Using PBEsol in VASP 6.6.1, we calculated the volume per atom and density of 10 crystals that contain thallium, and the results are collected in the table below. Mean atomic masses come straight from the formulae rather than from the calculations.

```
crystal              volume per atom (Å³)  mean atomic mass (u)  density (g/cm³)
In3TlN4 (P3m1)                     15.955                 75.61             7.87
TlCu4Se3 (P4/mmm)                  18.554                 86.93             7.78
TlNi3Te3 (P6_3/m)                  21.082                109.04             8.59
Y3ZnTl2 (P-3m1)                    24.763                123.48             8.28
GaTlBi2 (P4/mmm)                   27.326                173.02            10.51
LaMgTl (P-62m)                     27.643                122.53             7.36
GaTlTe2 (R-3m)                     28.027                132.33             7.84
Na6ZnTl2 (C2/m)                    28.763                 68.01             3.93
LiTlIBr (R3m)                      29.660                104.53             5.85
Cs2GaTlCl6 (P4/mmm)                30.164                 75.26             4.14
```

Of all the crystals here, GaTlBi2 has the highest density, at 10.51 g/cm³, and Na6ZnTl2 the lowest density, at 3.93 g/cm³. A higher mean atomic mass tends to go with a higher density in this table. The trend is not without exceptions. The mean atomic mass of LaMgTl is higher than that of In3TlN4, 122.53 u compared with 75.61 u, but the density of LaMgTl is lower: 7.36 g/cm³ against 7.87 g/cm³. Because density is the mean atomic mass divided by the volume per atom, a looser packing can cancel out heavier atoms. That is what happens with LaMgTl: its volume per atom is 27.643 Å³, against 15.955 Å³ for In3TlN4, so it is the less dense crystal. Although In3TlN4 and Cs2GaTlCl6 barely differ in mean atomic mass (75.61 u and 75.26 u), their density is clearly different (7.87 g/cm³ and 4.14 g/cm³).